## The gap between filled and empty levels, substitution energy and change in volume per atom of point defects in crystals that contain oxygen from calculation

For 9 point defects in crystals that contain oxygen, the gap between filled and empty levels, substitution energy and change in volume per atom were computed at the r2SCAN level with the unnamed code. The values are given in the table.

```
crystal    crystal structure                      defect  gap between filled and empty levels (eV)  substitution energy (eV)  change in volume (%)
InAgO2                  R-3m  Hg-doped, cell of 28 atoms                                       0.0                     4.798                   1.3
MgZnSiO4                Imma  Al-doped, cell of 56 atoms                                       0.0                     0.468                   0.3
ZrSiO4              I4_1/amd  Ge-doped, cell of 36 atoms                                       5.2                     3.981                   1.3
PbTiO3                  P4mm   C-doped, cell of 30 atoms                                       0.8                     8.005                   0.9
MgO                rock salt  Hf-doped, cell of 54 atoms                                       0.0                     5.003                   1.9
BaBiO3                   R-3  Sn-doped, cell of 30 atoms                                       0.0                    −1.975                  −2.3
Ga2O3                   C2/m   F-doped, cell of 30 atoms                                       0.0                     1.126                   2.5
MgAl2O4                 Cmcm  Co-doped, cell of 70 atoms                                       1.1                     5.611                   0.5
LiLa2FeO6                R-3   S-doped, cell of 40 atoms                                       1.0                     3.811                   4.0
```

The extremes of the change in volume per atom were 4.0 % for S-doped LiLa2FeO6 and −2.3 % for Sn-doped BaBiO3. No clear relation between the change in volume per atom and the substitution energy was found in this table. The defects were treated as neutral, and their energies refer to atoms exchanged with the pure elements.